Table of density of states near the Fermi level, substitution energy, change in volume per atom and distance to the site's neighbours for point defects in crystals that contain nickel

For 10 point defects in crystals that contain nickel, we report the density of states near the Fermi level, substitution energy, change in volume per atom and distance to the site's neighbours as obtained from calculations with PBEsol, run in the unnamed plane-wave code.

```
crystal     crystal structure                      defect  DOS within 0.4 eV of the Fermi level (states/eV per atom)  substitution energy (eV)  change in volume (%)  mean distance to neighbours (Å)
FeNi                     R-3m  Al-doped, cell of 32 atoms                                                       1.09                    −0.921                  0.61                           2.5093
MnNi                CsCl type  Pt-doped, cell of 32 atoms                                                       0.80                    −0.386                  1.54                           2.5619
NiMoP                   P-62m  Pt-doped, cell of 27 atoms                                                       0.65                     0.915                  2.05                           2.6314
HfCoNiSi2                C2/m  Ga-doped, cell of 30 atoms                                                       0.63                     1.198                  0.69                           2.3117
NiCu2SnSe4                I-4  Bi-doped, cell of 32 atoms                                                       0.61                     0.698                  0.91                           2.7463
ZrNi2Si2               I4/mmm  Ta-doped, cell of 25 atoms                                                       0.60                     1.662                 −1.35                           2.9412
Ni4Si3Ge                   R3  As-doped, cell of 32 atoms                                                       0.39                     0.598                  0.57                           2.4853
ZnAl4Ni                  I422  Ag-doped, cell of 24 atoms                                                       0.39                     0.306                  1.41                           2.5812
Co3NiSi4                   R3  Pt-doped, cell of 32 atoms                                                       0.34                     0.623                  1.92                           2.5929
NiSi                     Pnma  Al-doped, cell of 32 atoms                                                       0.26                     0.076                  0.43                           2.4707
```

Among the crystals listed, the largest change in volume per atom belongs to Pt-doped NiMoP (2.05 %) and the smallest change in volume per atom to Ta-doped ZrNi2Si2 (−1.35 %). There is no evident connection between the change in volume per atom and the density of states near the Fermi level of the crystals listed here. Splitting the table into the 5 crystals that contain silicon and all others gives mean changes in volume per atom of 0.45 % and 1.30 %, respectively. The defects considered here are neutral, with energies given for atoms exchanged with the pure elements.